Table of density of states near the Fermi level, formation energy and mean nearest-neighbour distance for crystals of space group P4/nmm

For 8 crystals of space group P4/nmm, we calculated the density of states near the Fermi level, formation energy and mean nearest-neighbour distance with SCAN, using VASP, and gathered the results in the table.

| crystal | DOS within 0.2 eV of the Fermi level (states/eV per atom) | formation energy (eV/atom) | mean nearest-neighbour distance (Å) |
|---|---|---|---|
| ZrTaSi | 0.4 | -0.74 | 2.73 |
| TaPd | 0.5 | -0.39 | 2.68 |
| TaNi | 0.5 | -0.23 | 2.55 |
| TiTaSi | 0.5 | -0.54 | 2.59 |
| TiVAs | 0.6 | -0.49 | 2.53 |
| TiTa2N | 0.6 | -0.89 | 2.21 |
| TiPdGe | 0.7 | -0.52 | 2.58 |
| TiV2N | 0.7 | -1.02 | 2.12 |

Of all the crystals here, ZrTaSi has the largest mean nearest-neighbour distance (2.73 Å) and TiV2N the smallest (2.12 Å). Crystals with a larger mean nearest-neighbour distance tend to have a lower density of states near the Fermi level, though not in every case.

Compare TiPdGe with TiVAs. TiPdGe has a larger mean nearest-neighbour distance, 2.58 Å against 2.53 Å, and still its density of states near the Fermi level, at 0.7 states/eV per atom, is higher than that of TiVAs, at 0.6 states/eV per atom. The mean nearest-neighbour distance barely differs between TiTaSi (2.59 Å) and TiPdGe (2.58 Å), but the density of states near the Fermi level clearly does, at 0.5 states/eV per atom and 0.7 states/eV per atom.